## Films with (100) faces: surface energy and electron affinity

Below are the surface energy and electron affinity of 6 films with (100) faces. All values come from PBE calculations run in VASP 6.6.1.

```
crystal         crystal structure    film  surface energy (J/m²)  electron affinity (eV)
HfTiO4(100)                  C2/m   6.1 Å                    1.5                     3.6
Si3GeC2(100)                 Imm2   8.1 Å                    1.4                     4.9
TiSnPb2O6(100)               I4/m  11.4 Å                    0.8                     3.9
GaAlAs2(100)                   C2   8.1 Å                    0.6                     4.0
Ga5Sb4As(100)               I-4m2   6.5 Å                    0.5                     4.5
NaTaO3(100)                  Cmcm  14.4 Å                    0.3                     3.5
```

No clear connection between surface energy and electron affinity appears in these results. The highest surface energy in the table belongs to HfTiO4(100), at 1.5 J/m², and the lowest to NaTaO3(100), at 0.3 J/m².